### Computed density and volume per atom, crystals of two elements

Below are calculated values of density and volume per atom for 13 crystals of two elements. All calculations used PBE in Quantum ESPRESSO. Expect slightly high volumes and slightly low densities from PBE, compared with measurement.

```
crystal            density (g/cm³)  volume per atom (Å³)
CrB (I4_1/amd)                6.26                 8.331
CrO2 (P4_2nm)                 4.86                 9.571
TiCo (CsCl type)              6.77                13.096
Hf3N4 (Fd-3m)                10.42                13.466
RuSi2 (P6/mmm)                6.45                13.484
Ga3Pt5 (Cmmm)                16.11                15.258
Ta5Si3 (P6_3/mcm)            12.71                16.151
PdGe (P6_3/mmc)               7.17                20.733
SnP (I4mm)                    5.45                22.792
InCd3 (R-3m)                  7.88                23.817
GeTe (rock salt)              6.10                27.244
PtBi4 (P4/nbm)               11.88                28.833
In2Se3 (Imm2)                 4.98                31.110
```

The extremes of density are 16.11 g/cm³ for Ga3Pt5 and 4.86 g/cm³ for CrO2. The data give no clear link between the volume per atom and the density. Density (g/cm³) = 1.6605 × mean atomic mass (u) / volume per atom (Å³).